Here we collect calculated electron affinity, ionisation energy and minimum direct gap for 9 films that contain phosphorus. The calculations used LDA and were run in CP2K. All structures used here were first relaxed with PBEsol.

```
crystal           crystal structure    film  electron affinity (eV)  ionisation energy (eV)  minimum direct gap (eV)
Na3PS4(001)                   I-43m  17.3 Å                    3.66                    5.78                     2.13
In3AsP2(11-20)                 P3m1   4.2 Å                    3.81                    5.44                     1.74
AlIn2Sb2P(11-20)               P3m1   4.4 Å                    3.90                    5.35                     1.50
ScP(110)                  rock salt   3.7 Å                    4.27                    4.92                     1.00
AlGa2AsP2(010)                   Cm   7.8 Å                    4.35                    5.45                     1.28
AlGaPN(11-20)                  P3m1   8.7 Å                    4.42                    5.15                     0.73
Al4GaP5(100)                   Imm2   7.7 Å                    4.50                    5.82                     1.33
GaIn2As2P(11-20)               P3m1   6.2 Å                    4.79                    5.15                     0.68
AlGa2As2P(11-20)               P3m1   5.9 Å                    5.08                    5.33                     0.49
```

Crystals with a larger electron affinity mostly have a smaller minimum direct gap, though this is a tendency and not a strict rule. The trend does not hold for Al4GaP5(100) and ScP(110). The electron affinity is 4.50 eV for Al4GaP5(100) and 4.27 eV for ScP(110), while the minimum direct gap is 1.33 eV and 1.00 eV respectively, so the minimum direct gap of Al4GaP5(100) is larger. Of the crystals in the table, 5 contain gallium. Their mean minimum direct gap is 0.90 eV, while the others average 1.59 eV. Of all the crystals listed, Na3PS4(001) has the largest minimum direct gap, at 2.13 eV. The smallest value belongs to AlGa2As2P(11-20), at 0.49 eV.